### Volume per atom, lattice parameter b and minimum optical phonon frequency computed for a set of crystals of space group P2/m that contain germanium

Below are the calculated volume per atom, lattice parameter b and minimum optical phonon frequency of 11 crystals of space group P2/m that contain germanium. The calculations used PBEsol as implemented in VASP 6.6.1.

```
crystal    volume per atom (Å³)  b (Å)  min. optical phonon at Γ (cm⁻¹)
Mg4GeSnO8                 10.45   3.00                              124
TiGe3O8                    9.67   2.89                              103
Hf2TiGeO8                 11.13   3.07                             -145
Si3Ge                     20.62   3.87                               73
GeSn3O8                   11.50   3.15                              108
Si3GeO8                    8.24   2.73                              197
Si5Ge                     20.46   3.87                               78
GeBiTe2                   29.50   4.24                              -91
SiGeSn2O8                 10.37   3.01                              125
Hf2GeSnO8                 11.61   3.13                               87
ZrHf2GeO8                 11.72   3.15                               86
```

Crystals with a larger volume per atom tend to have a lower minimum optical phonon frequency, though not in every case. The tendency does not hold for Si5Ge and Hf2TiGeO8. Although the volume per atom of Si5Ge is larger (20.46 Å³ compared with 11.13 Å³), its minimum optical phonon frequency of 78 cm⁻¹ is higher than the -145 cm⁻¹ of Hf2TiGeO8. Of all the entries, Si3GeO8 reaches the highest minimum optical phonon frequency and Hf2TiGeO8 the lowest, with 197 cm⁻¹ and -145 cm⁻¹ respectively. In the table of phonon frequencies below, a negative value stands for an imaginary frequency, which means that the structure is not stable in this form.